The following data cover 11 crystals of space group P6_3mc. For each crystal they give the elastic constant C11, elastic constant C12 and elastic constant C33, calculated with Stillinger-Weber in LAMMPS.

```
crystal	C11 (GPa)	C12 (GPa)	C33 (GPa)
Zn2CdS3	136	56.92	132.0
ZnHgS2	130	67.34	130.2
Zn2HgS3	128	66.81	127.3
ZnS	111	65.03	111.4
Zn3Te2Se	114	55.28	107.5
ZnSe	100	45.44	103.2
Hg2SeS	90	46.79	93.5
ZnHgSe2	100	47.19	84.5
Zn3HgTe4	81	40.50	77.1
Zn2CdTe3	84	38.21	75.6
HgCdTe2	67	31.96	69.6
```

Where the elastic constant C33 is higher, the elastic constant C11 is usually higher as well. The trend does not hold for ZnS relative to Zn3Te2Se. The elastic constant C33 is higher for ZnS (111.4 GPa) than for Zn3Te2Se (107.5 GPa). The elastic constant C11 of ZnS (111 GPa) is nonetheless lower than that of Zn3Te2Se (114 GPa). Averaged over the 5 crystals that contain sulfur, the elastic constant C33 is 118.9 GPa. For the rest of the table the mean is 86.2 GPa.